**Crystals that contain selenium: calculated transverse speed of sound and bulk modulus**

Using UPET, I obtained the transverse speed of sound and bulk modulus of 8 crystals that contain selenium at the PET-MAD-S 1.6 level. These calculated values are listed in the table.

```
crystal,transverse speed of sound (km/s),bulk modulus (GPa)
CsKPt4Se6 (R3m),1.38,24.64
Ge4TeSe3 (R3m),1.77,26.79
Ag3PSe4 (Pmn2_1),1.51,40.95
MgCdSe2 (P-4m2),1.96,47.89
CdCu2SnSe2S2 (Pc),2.03,62.64
AlTlCu2SeS3 (P1),2.26,69.53
Cd3PtTeSe3 (P4/mmm),1.83,74.06
Ir3Te5Se (Cm),2.16,88.87
```

The calculated transverse speed of sound is lowest for CsKPt4Se6, with 1.38 km/s, and highest for AlTlCu2SeS3, with 2.26 km/s. Crystals with a higher bulk modulus tend to have a higher transverse speed of sound as well, although the trend is not strict. This does not hold for Cd3PtTeSe3 and CdCu2SnSe2S2. Although Cd3PtTeSe3 has the higher bulk modulus (74.06 GPa against 62.64 GPa), its transverse speed of sound (1.83 km/s) is lower than that of CdCu2SnSe2S2 (2.03 km/s).

The present results do not establish that every crystal considered here can be synthesized. Some of them are known only from calculations.